Surface energy and band gap for films that contain oxygen: calculated values

Listed below are 15 films that contain oxygen with their surface energy and band gap. All values were calculated with PBEsol in CP2K 2026.2.

| crystal | crystal structure | film | surface energy (J/m²) | band gap (eV) |
|---|---|---|---|---|
| Sr2TiSnO6(100) | I4/m | 5.6 Å | 0.98 | 3.1 |
| NbNO(110) | I4_1md | 9.7 Å | 1.44 | 1.7 |
| SiGeO4(110) | I4_1md | 8.6 Å | 1.11 | 3.0 |
| ZrHfO4(010) | Pc | 5.0 Å | 1.72 | 3.5 |
| IrO2(100) | rutile | 9.0 Å | 2.36 | 0.0 |
| CuBiTeO(100) | P4/nmm | 6.0 Å | 0.48 | 0.0 |
| GeO2(100) | rutile | 8.9 Å | 1.02 | 2.1 |
| CoPdO2(11-20) | R-3m | 8.4 Å | 1.83 | 0.0 |
| TiSiO4(110) | Imm2 | 9.7 Å | 1.26 | 0.9 |
| Sr2TiO4(001) | I4/mmm | 12.5 Å | 0.72 | 2.0 |
| TiO2(001) | I4_1/amd | 9.6 Å | 1.21 | 1.4 |
| ScZnAlO4(11-20) | R3m | 6.5 Å | 0.54 | 2.6 |
| TaAlO4(001) | P2/c | 9.8 Å | 1.68 | 3.1 |
| La2CuO4(100) | I4/mmm | 7.9 Å | 1.10 | 0.0 |
| LuScO3(001) | C2/m | 5.9 Å | 0.98 | 3.6 |

Of all crystals listed, IrO2(100) has the highest surface energy, at 2.36 J/m², and CuBiTeO(100) the lowest, at 0.48 J/m². In this table, the surface energy does not follow the band gap in any clear way.